The table below gives the lattice parameter b and minimum direct gap for 7 crystals of space group Cmmm. All values were obtained from AM05 calculations carried out in VASP 6.6.1.

| crystal | b (Å) | minimum direct gap (eV) |
|---|---|---|
| SiGe2SnO8 | 6.373 | 1.68 |
| Sc2AlInN4 | 8.899 | 0.83 |
| HfSiO4 | 6.506 | 1.83 |
| ScNbO4 | 6.886 | 2.05 |
| YSc2InN4 | 9.330 | 0.69 |
| Sc2GaInN4 | 9.057 | 0.70 |
| ZrSiGe2O8 | 6.444 | 2.08 |

The largest minimum direct gap in the table belongs to ZrSiGe2O8 (2.08 eV) and the smallest minimum direct gap to YSc2InN4 (0.69 eV). A larger minimum direct gap is, for most of the crystals, accompanied by a smaller lattice parameter b. This trend is not without exceptions. ScNbO4 has a larger minimum direct gap than SiGe2SnO8 (2.05 eV against 1.68 eV), yet its lattice parameter b is larger (6.886 Å against 6.373 Å). For the 3 crystals that contain indium, we obtain a mean minimum direct gap of 0.74 eV, while the rest average 1.91 eV.